**Films with (110) faces and their calculated mean nearest-neighbour distance and surface energy**

For 14 films with (110) faces, the mean nearest-neighbour distance and surface energy listed here were obtained from calculations with PBE, carried out in CP2K.

```
crystal        crystal structure    film  mean nearest-neighbour distance (Å)  surface energy (J/m²)
HfN(110)               rock salt   8.0 Å                                 2.18                    2.8
Mo(110)                      bcc   4.5 Å                                 2.56                    2.7
Ti2N(110)               I4_1/amd   7.3 Å                                 2.01                    2.7
BP(110)              zinc blende  14.4 Å                                 1.94                    2.0
TiNbSi4(110)                F222   4.1 Å                                 2.50                    1.9
ZrHfC2(110)               P4/mmm   9.3 Å                                 2.27                    1.8
CoSi2(110)              fluorite   9.5 Å                                 2.31                    1.7
Al2NiCu(110)              P4/mmm   8.2 Å                                 2.49                    1.3
ZnO(110)             zinc blende   9.8 Å                                 1.95                    0.9
YScInN3(110)                I4mm   4.7 Å                                 2.23                    0.8
AlAs(110)            zinc blende  10.1 Å                                 2.46                    0.7
Cd2As2O7(110)               C2/m   5.6 Å                                 1.82                    0.5
AgGaS2(110)                I-42d  10.2 Å                                 2.34                    0.3
HfSnS4(110)                 Imma  10.4 Å                                 2.48                    0.3
```

BP(110) and ZnO(110) have nearly the same mean nearest-neighbour distance (1.94 Å and 1.95 Å) but clearly different values of surface energy (2.0 J/m² and 0.9 J/m²). Within this set of crystals, the surface energy shows no evident dependence on the mean nearest-neighbour distance.